# Point defects in crystals that contain scandium and their maximum atomic spin moment and gap between filled and empty levels

We calculated the maximum atomic spin moment and gap between filled and empty levels of 10 point defects in crystals that contain scandium with PBEsol, using Quantum ESPRESSO, and the results are listed below.

```
crystal     crystal structure                                                                 defect  max. spin moment of an atom (μB)  gap between filled and empty levels (eV)
Sc2SO2               P6_3/mmc                                                                 25% Ti                             0.608                                      0.00
ScGaInN3                 Imm2  Ga vacancy, −2.4% biaxial strain in the (001) plane, cell of 29 atoms                             0.507                                      0.03
ScInO3                    R-3                                           In vacancy, cell of 39 atoms                             0.458                                      0.14
ScAl2Ga3N6                 Cm                                                                5.56% C                             0.415                                      0.63
Sc2BiClO4              P4/mmm                                                                6.25% P                             0.306                                      0.34
ScGaCu2O4               P-3m1                                           Ga vacancy, cell of 31 atoms                             0.216                                      0.00
ScAlN2                   P3m1                                             Si-doped, cell of 36 atoms                             0.207                                      0.34
ScAlBi2O6                 R-3                                             Sn-doped, cell of 40 atoms                             0.164                                      0.19
Sc2TaNbO8                  P2                                             Cd-doped, cell of 24 atoms                             0.161                                      0.00
ScN               zinc blende                                                               12.5% Mg                             0.127                                      0.00
```

Sorting by maximum atomic spin moment does not bring any clear order into gap between filled and empty levels for this set.